Band gaps in crystals of space group R-3, calculated values

The band gaps shown for these 6 crystals of space group R-3 come from PBEsol calculations run in FLEUR. The column of mean atomic mass is taken from the formula of each crystal.

| crystal | mean atomic mass (u) | band gap (eV) |
|---|---|---|
| MgGeO3 | 29 | 3.92 |
| MgSiO3 | 20 | 6.02 |
| ScAlO3 | 24 | 4.57 |
| MgSnO3 | 38 | 2.74 |
| In6WO12 | 56 | 2.09 |
| La4Hf3O12 | 68 | 4.21 |

A larger band gap mostly goes with a lower mean atomic mass. La4Hf3O12 has a larger band gap than MgSnO3 (4.21 eV against 2.74 eV). Its mean atomic mass, at 68 u, is nevertheless higher than the 38 u of MgSnO3.

The series MgSiO3 6.02 eV, MgGeO3 3.92 eV, MgSnO3 2.74 eV changes a single element down its group, and the band gap decreases throughout. The band gap ranges from 2.09 eV for In6WO12 to 6.02 eV for MgSiO3. The band gaps from PBEsol are usually smaller than those found by measurement.